# Crystals of three elements: volume per atom and density

The table lists the volume per atom and density of 19 crystals of three elements, calculated with PBE+D3(BJ) in VASP. Unlike the other columns, the mean atomic mass is not calculated but taken from the formula.

| crystal | structure | volume per atom (Å³) | mean atomic mass (u) | density (g/cm³) |
|---|---|---|---|---|
| Cs2SnI6 | Fm-3m | 43.84 | 127 | 4.8 |
| GeSb2Te4 | I-4m2 | 30.80 | 118 | 6.4 |
| Sn4Se3S | P2_1 | 26.04 | 93 | 5.9 |
| SrCu2Sb2 | P4/nmm | 21.87 | 92 | 7.0 |
| CsTa2S4 | P-6m2 | 21.24 | 89 | 7.0 |
| Sn5Se8S2 | Cm | 25.11 | 86 | 5.7 |
| Sr3SnO | Pm-3m | 26.77 | 80 | 4.9 |
| Mo2Se3S | P3m1 | 19.10 | 77 | 6.7 |
| Ti2PTe2 | P-3m1 | 20.94 | 76 | 6.1 |
| Zr2BAs3 | P3m1 | 18.38 | 70 | 6.3 |
| LaRuSi3 | I4mm | 17.60 | 65 | 6.1 |
| Ga8TeS7 | Pm | 22.70 | 57 | 4.2 |
| KTaO3 | cubic perovskite | 12.87 | 54 | 6.9 |
| HfSiO4 | I4_1/amd | 10.80 | 45 | 6.9 |
| ZnGe2P6 | R-3m | 17.82 | 44 | 4.1 |
| CaHBr | P4/nmm | 18.97 | 40 | 3.5 |
| PCS4 | F-43m | 21.99 | 29 | 2.2 |
| BeHF | R3m | 7.87 | 10 | 2.0 |
| H6C2O | P1 | 10.78 | 5 | 0.8 |

In most cases, a crystal with a larger volume per atom also has a higher mean atomic mass. PCS4 goes against this tendency. Its volume per atom is larger than that of Zr2BAs3 (21.99 Å³ against 18.38 Å³), yet its mean atomic mass, 29 u, is lower than the 70 u of Zr2BAs3. SrCu2Sb2 and PCS4 have nearly the same volume per atom (21.87 Å³ and 21.99 Å³), but clearly different values of mean atomic mass: 92 u and 29 u. The volume per atom ranges from 7.87 Å³ for BeHF to 43.84 Å³ for Cs2SnI6. Averaged over the 4 crystals that contain tin, the volume per atom is 30.44 Å³, compared with 18.25 Å³ for the rest.